**Maximum atomic spin moment, density of states near the Fermi level and degree of spin polarisation near the Fermi level computed for a set of crystals of three elements**

We report the maximum atomic spin moment, density of states near the Fermi level and degree of spin polarisation near the Fermi level of 16 crystals of three elements. All values were computed with AM05 in SIESTA 5.4.2. The geometries come from an earlier relaxation with PBE.

```
crystal                     max. spin moment of an atom (μB)  DOS within 0.2 eV of the Fermi level (states/eV per atom)  degree of spin polarisation (%)
VNiSi (half-Heusler)                                   0.835                                                       1.37                            82.48
Al2CoCu (R3m)                                          0.965                                                       0.80                            48.10
VPtSi (half-Heusler)                                   1.089                                                       0.86                            96.89
TiFeB2 (Pmn2_1)                                        1.195                                                       0.61                             6.54
Mn3FeP4 (Pm)                                           1.365                                                       0.72                            42.59
NaMnP (P4/nmm)                                         1.435                                                       0.57                            36.46
ScFeTe3 (cubic perovskite)                             2.244                                                       1.58                            54.62
YFeTe3 (cubic perovskite)                              2.389                                                       1.39                            62.20
MnGaCo2 (Heusler)                                      2.643                                                       0.62                            68.52
FePtSb (P-62m)                                         2.646                                                       1.32                            63.25
MnFe2Ge (Heusler)                                      2.656                                                       1.05                            91.88
Fe2NiRu (P4/mmm)                                       2.751                                                       1.75                            24.08
FeCoPd (I4mm)                                          2.895                                                       0.88                            67.02
MnCo2Ge (Heusler)                                      3.088                                                       0.34                            92.34
MnCoNi6 (Pmm2)                                         3.161                                                       1.23                            59.39
MnRh2Ge (Heusler)                                      3.781                                                       0.53                             8.26
```

At 1.75 states/eV per atom, Fe2NiRu shows the highest density of states near the Fermi level of the set. MnCo2Ge shows the lowest, with 0.34 states/eV per atom. Knowing the density of states near the Fermi level of a crystal here does not indicate its degree of spin polarisation near the Fermi level in any clear way.